For 7 crystals that contain gallium, the table lists the band gap and maximum zone-centre phonon frequency without LO shift as computed with r2SCAN. I ran all calculations in VASP 6.6.1.

| crystal | band gap (eV) | max. phonon at Γ, no LO shift (cm⁻¹) |
|---|---|---|
| AlGa2Cu3O6 (C2/m) | 1.63 | 744 |
| AlGaAg2O4 (P-3m1) | 1.48 | 743 |
| AlGaCo2 (Heusler) | 0.00 | 348 |
| AlGa3Sb4 (P3m1) | 0.43 | 326 |
| GaTlSe2 (I4/mcm) | 0.85 | 273 |
| GaAuTe2 (I-42d) | 0.00 | 202 |
| MnGaPt (half-Heusler) | 0.00 | 197 |

I find a mean band gap of 0.89 eV for the 4 crystals that contain aluminium, and of 0.28 eV for all others. Crystals with a larger band gap tend to have a higher maximum zone-centre phonon frequency without LO shift as well. Compare GaTlSe2 and AlGaCo2. The band gap of GaTlSe2 is larger (0.85 eV against 0.00 eV), but its maximum zone-centre phonon frequency without LO shift is lower (273 cm⁻¹ against 348 cm⁻¹), contrary to the tendency.